Computed lattice parameter b, density and lattice parameter a of crystals of space group P2/m that contain carbon

The values of lattice parameter b, density and lattice parameter a shown here for 11 crystals of space group P2/m that contain carbon come from PET-OMat-S calculations carried out in UPET. The mean atomic mass was worked out from the formula of each crystal, not from the calculations.

```
crystal     b (Å)  density (g/cm³)  mean atomic mass (u)  a (Å)
Li3CuB4C4  2.7594             3.05                 14.64   4.76
Si3C       3.4171             2.63                 24.07   5.82
Ti8CN3     3.0617             4.79                 36.41   4.99
AgAuB4C4   2.7578             5.54                 39.61   4.61
CaGa2C2    3.2749             4.53                 40.71   4.20
Nb6CN5     3.1446             7.92                 53.29   5.47
TaNb7C8    3.1831             8.44                 57.96   5.52
SrNb2C2    3.2270             5.61                 59.49   5.02
TiWCN      2.9381            10.68                 64.43   5.09
TaNb2C3    3.1793             9.81                 67.13   5.51
ZrHf2C3    3.2994            10.55                 80.71   5.72
```

On the whole, crystals with a higher density also have a higher mean atomic mass, though the trend is not strict. Comparing Li3CuB4C4 and Si3C shows an exception. The density is higher for Li3CuB4C4 (3.05 g/cm³) than for Si3C (2.63 g/cm³). The mean atomic mass, however, is lower for Li3CuB4C4 (14.64 u) than for Si3C (24.07 u). Why is Si3C less dense than Li3CuB4C4 when its atoms are heavier? Its volume per atom is 15.20 Å³, against 7.97 Å³ for Li3CuB4C4, and that is what decides it.